### Point defects in crystals that contain silicon compared by maximum shift of a host atom and density of states near the Fermi level

The table lists the maximum shift of a host atom and density of states near the Fermi level of 13 point defects in crystals that contain silicon, calculated with PBE in VASP.

```
crystal   crystal structure                                                                                               defect  max. shift of a host atom (Å)  DOS within 0.4 eV of the Fermi level (states/eV per atom)
CdSiH6                  R-3                                                                         Si vacancy, cell of 31 atoms                          0.280                                                       0.14
WSi2                 I4/mmm                                                                     O interstitial, cell of 28 atoms                          0.262                                                       0.20
Ti3IrSi4             Pmc2_1                                                           Ti vacancy (site 3 of 3), cell of 31 atoms                          0.193                                                       0.57
Mo3Si                 Pm-3n                                                                         Mo vacancy, cell of 31 atoms                          0.145                                                       0.54
Nb5Si3             P6_3/mcm                                                           Nb vacancy (8-fold site), cell of 31 atoms                          0.107                                                       0.75
Ti6Si2B               P-62m                                                          Ti vacancy (14-fold site), cell of 26 atoms                          0.103                                                       0.90
CoSi2              fluorite                                                                    Co interstitial, cell of 25 atoms                          0.096                                                       0.36
HfTiSi4                Amm2  Si vacancy (next to 2 Hf, 6 Si and 2 Ti), −2.4% biaxial strain in the (010) plane, cell of 29 atoms                          0.082                                                       0.30
W3MoSi8                Cmmm                                                            W vacancy (site 2 of 2), cell of 35 atoms                          0.081                                                       0.14
WMoSi4                 Cmmm                                                                         Mo vacancy, cell of 35 atoms                          0.076                                                       0.13
PdPtSi2              P2_1/m                                                                  Pt-on-Pd antisite, cell of 32 atoms                          0.047                                                       0.27
ZrTa3Si2             Pmc2_1                                    Zr-on-Ta antisite (next to 4 Si, 7 Ta and 4 Zr), cell of 24 atoms                          0.044                                                       0.58
TiNbSi4                Amm2                                                                  Ti-on-Nb antisite, cell of 30 atoms                          0.038                                                       0.39
```

Comparing density of states near the Fermi level with maximum shift of a host atom across the table reveals no clear pattern. With almost equal densities of states near the Fermi level, 0.57 states/eV per atom for the Ti vacancy in Ti3IrSi4 and 0.58 states/eV per atom for the Zr-on-Ta antisite in ZrTa3Si2, the two still differ clearly in maximum shift of a host atom: 0.193 Å against 0.044 Å. The largest maximum shift of a host atom in the table belongs to the Si vacancy in CdSiH6 (0.280 Å), the smallest to the Ti-on-Nb antisite in TiNbSi4 (0.038 Å).